We ran revPBE calculations in VASP for 10 elemental crystals. The table shows the resulting density and volume per atom.

```
crystal  structure  density (g/cm³)  volume per atom (Å³)
Re             fcc            20.48                 15.10
Mo           Pm-3n             9.83                 16.21
Ag            C2/c             9.71                 18.45
Ga          P2_1/m             5.85                 19.79
Ga            Cmce             5.53                 20.93
Y              fcc             4.40                 33.57
Si            Ia-3             2.50                 18.64
Sc         diamond             1.91                 39.05
Cs             P-1             1.80                122.48
Mg         diamond             0.96                 41.91
```

Compare the density and volume per atom columns. Mostly, where the density is higher, the volume per atom is smaller. Compare Ga (Cmce) (density 5.53 g/cm³, volume per atom 20.93 Å³) with Si (density 2.50 g/cm³, volume per atom 18.64 Å³). Ga (Cmce) has the higher density, yet the larger volume per atom. Here the volume per atom does not decide the result. Ga (Cmce) has more of it, yet it is the denser crystal. Its atoms weigh 69.72 u on average, those of Si only 28.09 u. Since density is mean atomic mass over volume per atom, that is the reason. Mg has the lowest density of all entries. Re has the highest density.